Calculations with PBE in VASP 6.6.1 gave the density and minimum direct gap of 8 crystals that contain tin, which are collected in the table below.

```
crystal             structure  density (g/cm³)  minimum direct gap (eV)
NaLaSn2O6                C2/m             4.53                     2.40
K2SnAs2S6                 P-3             3.03                     1.30
Cd2Sn3O8                 C2/m             6.34                     1.07
ZrSnSe2S2                  C2             3.57                     1.03
Ba4Sn5PbO15            P4/mmm             7.25                     1.04
ZrSnO4                   P2/c             5.24                     3.31
HfSnO3       cubic perovskite             8.11                     1.79
CdSn5O6                    Cm             6.02                     1.34
```

Knowing the density of a crystal in this table gave little indication of its minimum direct gap. The minimum direct gap ranged from 1.03 eV for ZrSnSe2S2 to 3.31 eV for ZrSnO4.